## Band gap and mean nearest-neighbour distance for crystals of space group P2_1/m

This page collects calculated band gap and mean nearest-neighbour distance for 17 crystals of space group P2_1/m. The calculations used rev-vdW-DF2 as implemented in VASP. Unlike the other columns, the mean atomic mass needs no calculation and follows from the formula.

```
crystal    band gap (eV)  mean atomic mass (u)  mean nearest-neighbour distance (Å)
Sn2TeSe            0.298                111.00                               2.8642
Pb3SO6             2.828                 74.97                               1.8791
Hg2SeS             0.889                128.05                               2.4453
TiSnTeSe3          0.000                 88.52                               2.6615
MoTe2              0.000                117.05                               2.7454
ReMoSe4            0.000                 99.67                               2.5261
GeSnTe2            0.228                111.63                               2.9740
P4S5               2.066                 31.58                               2.1309
AgCSN              1.898                 41.49                               1.5996
W2Te3Se            0.000                138.24                               2.6944
CrCoS2Br2          0.000                 55.81                               2.3382
ReWS4              0.000                 83.05                               2.3974
ReWSe4             0.000                114.32                               2.5292
CrReO6             0.000                 41.77                               1.7407
ReMoS4             0.000                 68.40                               2.3944
Re2Te3Se           0.000                139.03                               2.6201
Sn3S2              0.000                 84.05                               2.7016
```

Across the table the mean nearest-neighbour distance ranges from 1.5996 Å for AgCSN to 2.9740 Å for GeSnTe2. The mean atomic mass mostly follows the mean nearest-neighbour distance. A crystal whose mean nearest-neighbour distance is larger usually also has a higher mean atomic mass.

Sn3S2 and Hg2SeS break the pattern. Sn3S2 has the larger mean nearest-neighbour distance, 2.7016 Å to 2.4453 Å, but its mean atomic mass is lower, 84.05 u to 128.05 u. Likewise, Sn2TeSe has a larger mean nearest-neighbour distance than Re2Te3Se (2.8642 Å against 2.6201 Å) but a mean atomic mass that is lower (111.00 u against 139.03 u).

A calculated structure is not proof that a crystal can be made. Several of the crystals here are known only from calculations.